The table below lists the formation energy and Drude plasma energy of 10 crystals that contain niobium. All values were calculated with r2SCAN in the unnamed plane-wave code.

| crystal | formation energy (eV/atom) | Drude plasma energy (eV) |
|---|---|---|
| NbAlC2 (P3m1) | -0.135 | 1.96 |
| HfNbSi (Ima2) | -0.719 | 3.83 |
| Ta2NbCN2 (P3m1) | -1.012 | 3.99 |
| Nb3AlRu2 (P4/mmm) | -0.262 | 4.33 |
| NbW2CN2 (Amm2) | -0.496 | 4.38 |
| NbW2CN2 (Cm) | -0.626 | 4.60 |
| TaNbSi2 (P-6m2) | 0.135 | 4.74 |
| Zr2NbCN2 (P-3m1) | -1.401 | 5.97 |
| NbMo (P4/mmm) | -0.072 | 7.32 |
| TaNb2Mo3 (P4/mmm) | -0.157 | 7.81 |

The Drude plasma energy is highest for TaNb2Mo3 (7.81 eV) and lowest for NbAlC2 (1.96 eV). The Drude plasma energy does not follow the formation energy in any obvious way here.